Calculated volume per atom, density and formation energy of crystals that contain oxygen

This page gives calculated volume per atom, density and formation energy for 9 crystals that contain oxygen. The calculations were done in SevenNet at the SevenNet-l3i5+D3(BJ) level. The mean atomic mass is not a calculated result. It follows directly from the formula.

| crystal | structure | mean atomic mass (u) | volume per atom (Å³) | density (g/cm³) | formation energy (eV/atom) |
|---|---|---|---|---|---|
| Zr3HfO8 | Immm | 48.35 | 12.997 | 6.18 | -3.40 |
| Sr2HfTiO6 | P4mm | 49.76 | 13.110 | 6.30 | -3.34 |
| YTaO4 | P2/c | 55.64 | 12.396 | 7.45 | -3.31 |
| CaZr2PbO6 | I-42m | 52.57 | 13.808 | 6.32 | -2.87 |
| ZrTiPb2O6 | Amm2 | 64.95 | 13.982 | 7.71 | -2.42 |
| Si2GeSnO8 | Imm2 | 31.29 | 9.362 | 5.55 | -2.13 |
| Mg2GeSnO6 | Cc | 33.59 | 12.888 | 4.33 | -2.06 |
| Ti2N2O | Cmc2_1 | 27.95 | 16.278 | 2.85 | -1.81 |
| ZnSn3O4 | Pmm2 | 60.69 | 17.379 | 5.80 | -1.26 |

On the whole, the mean atomic mass and the density go up together: a higher mean atomic mass tends to come with a higher density. ZnSn3O4 and Sr2HfTiO6 go the other way. Although the mean atomic mass of ZnSn3O4 (60.69 u) is higher than that of Sr2HfTiO6 (49.76 u), the density of ZnSn3O4 (5.80 g/cm³) is lower than that of Sr2HfTiO6 (6.30 g/cm³). Although the atoms in ZnSn3O4 are heavier than those in Sr2HfTiO6, ZnSn3O4 is less dense because each atom takes up more space: 17.379 Å³ compared with 13.110 Å³. In terms of density, Ti2N2O sits at the low end with 2.85 g/cm³ and ZrTiPb2O6 at the high end with 7.71 g/cm³. Averaged over the 3 crystals that contain zirconium, the density is 6.74 g/cm³. For the rest it is 5.38 g/cm³.